# The degree of spin polarisation near the Fermi level, formation energy and mean nearest-neighbour distance of crystals of space group P-3m1

This table collects calculated values of degree of spin polarisation near the Fermi level, formation energy and mean nearest-neighbour distance for 20 crystals of space group P-3m1. The calculations used PBE as implemented in GPAW.

| crystal | degree of spin polarisation (%) | formation energy (eV/atom) | mean nearest-neighbour distance (Å) |
|---|---|---|---|
| FeNi2Ir | 35.45 | 0.0406 | 2.5424 |
| Mn3CoTe4 | 23.73 | −0.0411 | 2.7486 |
| MnCo2RuGe2 | 73.44 | −0.2047 | 2.4748 |
| CrFeAs2 | 40.43 | −0.1506 | 2.4476 |
| ZrVPb2S6 | 46.21 | −0.7788 | 2.4975 |
| Ba2MnCrO6 | 78.08 | −2.2712 | 2.1192 |
| Ba2ZrVS6 | 58.37 | −1.5822 | 2.6120 |
| Mn3HgTe4 | 33.09 | −0.0885 | 2.8712 |
| FeCo5 | 69.05 | 0.0296 | 2.4902 |
| Fe3Co2Pt | 72.85 | −0.0414 | 2.4787 |
| Sr2ZrVS6 | 56.30 | −1.4775 | 2.5616 |
| VMnBi2 | 43.50 | 0.2850 | 2.8518 |
| MnCo2RuSi2 | 87.32 | −0.4547 | 2.4198 |
| MnTl2CoBr6 | 61.54 | −0.7245 | 2.7828 |
| Fe2Si | 53.71 | −0.3562 | 2.3923 |
| HfV2O6 | 100.00 | −2.4155 | 2.0471 |
| Ca2ZrVS6 | 54.94 | −1.3507 | 2.5025 |
| CaMn3Te4 | 43.51 | −0.4039 | 2.9071 |
| Fe3Co2Ni | 75.22 | −0.0086 | 2.4618 |
| MnCo2RuSn2 | 45.63 | −0.0399 | 2.6176 |

At 100.00 %, the degree of spin polarisation near the Fermi level of HfV2O6 is the highest in the table. At the other end stands Mn3CoTe4, with 23.73 %. Where the mean nearest-neighbour distance is larger, the degree of spin polarisation near the Fermi level is usually lower. One exception is MnTl2CoBr6. Its mean nearest-neighbour distance of 2.7828 Å exceeds the 2.4476 Å of CrFeAs2, but its degree of spin polarisation near the Fermi level (61.54 %) is higher than that of CrFeAs2 (40.43 %). The degree of spin polarisation near the Fermi level climbs steadily in the series Ca2ZrVS6 54.94 %, Sr2ZrVS6 56.30 %, Ba2ZrVS6 58.37 %, in which one element descends its group.